## Crystals with the cubic perovskite structure that contain oxygen: calculated elastic constant C11, maximum zone-centre phonon frequency without LO shift and band gap

This table summarises the elastic constant C11, maximum zone-centre phonon frequency without LO shift and band gap of 10 crystals with the cubic perovskite structure that contain oxygen. Each value comes from a PBE calculation run in CP2K 2026.2.

| crystal | C11 (GPa) | max. phonon at Γ, no LO shift (cm⁻¹) | band gap (eV) |
|---|---|---|---|
| CaZrO3 | 324 | 579 | 3.2 |
| TiGeO3 | 306 | 543 | 2.0 |
| SrZrO3 | 312 | 536 | 3.3 |
| BaMoO3 | 295 | 508 | 0.0 |
| CuWO3 | 444 | 623 | 0.0 |
| AgWO3 | 421 | 589 | 0.0 |
| BaTaO3 | 336 | 508 | 0.0 |
| ZrGeO3 | 310 | 586 | 1.3 |
| HfGeO3 | 333 | 603 | 1.5 |
| CaNbO3 | 360 | 631 | 0.0 |

On the whole, the elastic constant C11 tends to rise with the maximum zone-centre phonon frequency without LO shift. For ZrGeO3 and BaTaO3 the pattern is reversed: ZrGeO3 has the higher maximum zone-centre phonon frequency without LO shift (586 cm⁻¹ vs 508 cm⁻¹) but the lower elastic constant C11 (310 GPa vs 336 GPa). AgWO3 and ZrGeO3 have almost the same maximum zone-centre phonon frequency without LO shift (589 cm⁻¹ and 586 cm⁻¹) but clearly different values of elastic constant C11 (421 GPa and 310 GPa).